**Calculated band gaps for a set of crystals that contain tin**

The band gaps of 14 crystals that contain tin were determined by LDA calculations in Quantum ESPRESSO and are presented below. The geometries used here were obtained from an earlier relaxation with rev-vdW-DF2. The mean atomic mass is fixed by the chemical formula and therefore does not depend on the calculations. With LDA, calculated band gaps typically fall below those obtained experimentally.

```
crystal            band gap (eV)  mean atomic mass (u)
ZrSnCl6 (P-31m)            2.285                  52.8
GeSnO2 (Cmc2_1)            1.438                  55.8
Ga2Sn2S5 (P-3m1)           0.000                  59.7
ZnSnS2 (P-6m2)             0.561                  62.1
CdSnO2 (P4mm)              0.578                  65.8
CdSn3O4 (P4mm)             0.457                  66.6
ReSnS4 (P3m1)              0.000                  72.2
ZrSn3Se5S3 (P3m1)          0.414                  78.2
GeSnSe2 (P2_1/m)           0.468                  87.3
Cd7SnSe6S2 (P4mm)          0.000                  90.2
SnSe (Pnma)                0.436                  98.8
MoSnTe4 (P2/m)             0.000                 120.8
SnTe (Pnma)                0.000                 123.2
SnPbTe3 (R3m)              0.000                 141.7
```

The data indicate an inverse tendency: where the band gap is larger, the mean atomic mass is mostly lower. This tendency is not without exceptions. Although GeSnSe2 has the larger band gap (0.468 eV against 0.000 eV for Ga2Sn2S5), its mean atomic mass of 87.3 u is higher than that of Ga2Sn2S5, 59.7 u. Separating the 3 crystals that contain tellurium from the rest gives mean band gap values of 0.000 eV and 0.603 eV, respectively.